### Results: effective hole mass and minimum direct gap of crystals that contain germanium

For 6 crystals that contain germanium, we calculated the effective hole mass and minimum direct gap with revPBE in GPAW, and the results are collected below. For the structures, we used geometries relaxed with PBE. The column for mean atomic mass is derived from the formula alone and is not a calculated result.

| crystal | structure | hole mass (mₑ) | minimum direct gap (eV) | mean atomic mass (u) |
|---|---|---|---|---|
| GeC7 | P-43m | 0.348 | 2.6 | 19.6 |
| Si3GeC4 | P3m1 | 0.614 | 2.7 | 25.6 |
| ZrTiGe2O6 | I4mm | 0.744 | 2.9 | 38.0 |
| SiGeS4 | P2_1 | 1.633 | 1.9 | 38.2 |
| HfGeO4 | P2_1/c | 1.910 | 2.4 | 52.5 |
| Ge2Sn2Te3S | Cm | 0.127 | 0.5 | 99.7 |

In this set, Ge2Sn2Te3S has the smallest minimum direct gap, at 0.5 eV, and ZrTiGe2O6 the largest minimum direct gap, at 2.9 eV. Crystals with a higher mean atomic mass mostly show a smaller minimum direct gap, with some exceptions. This does not hold for ZrTiGe2O6 and GeC7. The mean atomic mass of ZrTiGe2O6 is higher (38.0 u against 19.6 u), but its minimum direct gap of 2.9 eV is larger than the 2.6 eV of GeC7. The mean atomic mass of ZrTiGe2O6 and of SiGeS4 is nearly identical, at 38.0 u and 38.2 u, yet the minimum direct gap is 2.9 eV for ZrTiGe2O6 and 1.9 eV for SiGeS4.